### Crystals that contain titanium: band gaps

This table contains band gaps of 8 crystals that contain titanium. The values come from PBE0 calculations run in PySCF. Structures used here come from an earlier relaxation with PBEsol. Mean atomic masses are derived from the formulas, not from the calculations.

```
crystal	mean atomic mass (u)	band gap (eV)
TiC (zinc blende)	29.94	1.8
TiGeO4 (Cmmm)	30.75	3.5
TiSiO4 (F-43m)	23.32	6.5
TiO2 (rutile)	26.62	4.0
TiSnO4 (Cmmm)	38.43	4.0
BaTiSe3 (P3m1)	84.42	1.9
BaTiO3 (Amm2)	46.64	4.3
HfTiO4 (Cmmm)	48.39	4.4
```

The largest band gap in the table belongs to TiSiO4 (6.5 eV), the smallest to TiC (1.8 eV). Within this set, mean atomic mass does not follow band gap in any clear way.